### Results for crystals of two elements: Poisson's ratio, longitudinal speed of sound and shear modulus

For 12 crystals of two elements, the Poisson's ratio, longitudinal speed of sound and shear modulus were calculated with PET-OMAD-S using UPET 0.3.1, and the results are collected in the table below.

| crystal | Poisson's ratio | longitudinal speed of sound (km/s) | shear modulus (GPa) |
|---|---|---|---|
| BeRh (CsCl type) | 0.2840 | 6.25 | 105.04 |
| ScAu4 (I4/m) | 0.3532 | 3.55 | 46.16 |
| VW3 (Cmmm) | 0.3258 | 4.93 | 104.04 |
| V2Mo (cubic Laves) | 0.3570 | 6.17 | 67.23 |
| Ag3Pb (Cu3Au type) | 0.3922 | 2.98 | 17.92 |
| SiO2 (P4_12_12) | -0.2656 | 5.29 | 37.87 |
| MoO3 (ReO3 type) | 0.2742 | 9.18 | 115.15 |
| OsRe7 (P-6m2) | 0.3178 | 4.94 | 139.92 |
| CoB (Pnma) | 0.2815 | 8.34 | 162.94 |
| Au2Se (Pn-3m) | 0.4500 | 2.90 | 7.25 |
| Pt3Sn (Cu3Au type) | 0.3646 | 3.97 | 61.08 |
| BeS (wurtzite) | 0.2190 | 8.58 | 63.64 |

There is a general tendency for the Poisson's ratio to fall as the longitudinal speed of sound rises: a higher longitudinal speed of sound mostly goes with a lower Poisson's ratio. CoB and SiO2 go against this tendency. The longitudinal speed of sound is higher for CoB (8.34 km/s) than for SiO2 (5.29 km/s), whereas the Poisson's ratio of CoB, 0.2815, is higher than that of SiO2, -0.2656. A further exception is V2Mo compared with VW3: V2Mo has the higher longitudinal speed of sound (6.17 km/s against 4.93 km/s), yet its Poisson's ratio is higher (0.3570 against 0.3258). The highest longitudinal speed of sound here is that of MoO3, 9.18 km/s, and the lowest is found for Au2Se, 2.90 km/s.